# Table of ionisation energy, minimum direct gap and electron affinity for films with (110) faces

Using VASP and r2SCAN, we calculated the ionisation energy, minimum direct gap and electron affinity of 7 films with (110) faces, and the table that follows lists them for each crystal. All calculations start from structures that were relaxed with PBE in a previous step.

```
crystal     crystal structure             film  ionisation energy (eV)  minimum direct gap (eV)  electron affinity (eV)
AlP(110)          zinc blende            5.8 Å                   5.792                     0.82                   5.119
SiO2(110)               I-42d           10.7 Å                   8.521                     4.25                   4.298
Si(110)               diamond  9.7 Å, H-capped                   4.878                     1.30                   3.575
Al2O3(110)               C2/m            5.7 Å                   7.486                     4.67                   2.873
BaSe(110)           rock salt           18.9 Å                   4.054                     2.05                   2.055
BaS(110)            rock salt            9.1 Å                   4.056                     2.60                   1.540
CaO(110)            rock salt           13.7 Å                   3.790                     2.69                   1.096
```

- Of all the crystals here, SiO2(110) has the highest ionisation energy (8.521 eV), while CaO(110) has the lowest (3.790 eV).
- As a rule, though not without exceptions, the crystals whose electron affinity is larger are also those whose ionisation energy is higher.
- You can see an exception in AlP(110) and SiO2(110): AlP(110) has the larger electron affinity of the two, 5.119 eV compared with 4.298 eV, and still its ionisation energy (5.792 eV) is lower than that of SiO2(110) (8.521 eV).
- Averaged over the 3 crystals that contain oxygen, the ionisation energy comes to 6.599 eV, compared with 4.695 eV for the rest of the table.